The table lists the Fermi velocity, formation energy, volume per atom and density of 6 crystals of three elements, calculated with RPBE+D3 in VASP.

| crystal | structure | mean Fermi velocity (×10⁵ m/s) | formation energy (eV/atom) | volume per atom (Å³) | density (g/cm³) |
|---|---|---|---|---|---|
| Si2GeC | R3m | 6.1 | 0.373 | 15.4 | 3.79 |
| ZnSiN2 | P-6m2 | 5.1 | 0.427 | 11.6 | 4.36 |
| ZnGeN2 | P-6m2 | 3.4 | 0.722 | 13.0 | 5.29 |
| InBSb2 | R3m | 4.4 | 0.407 | 26.6 | 5.77 |
| ZnSnN2 | P-6m2 | 2.9 | 0.786 | 15.1 | 5.85 |
| InAuSb2 | R3m | 6.0 | 0.137 | 32.0 | 7.20 |

For the Fermi velocity, the extremes are Si2GeC at 6.1 ×10⁵ m/s and ZnSnN2 at 2.9 ×10⁵ m/s. On the whole, the formation energy is lower where the Fermi velocity is higher.

The tendency does not hold for Si2GeC and InAuSb2: Si2GeC has the higher Fermi velocity, 6.1 ×10⁵ m/s against 6.0 ×10⁵ m/s, but a higher formation energy, 0.373 eV/atom against 0.137 eV/atom. The series ZnSiN2 5.1 ×10⁵ m/s, ZnGeN2 3.4 ×10⁵ m/s, ZnSnN2 2.9 ×10⁵ m/s replaces one element by the next in its group, and each step lowers the Fermi velocity.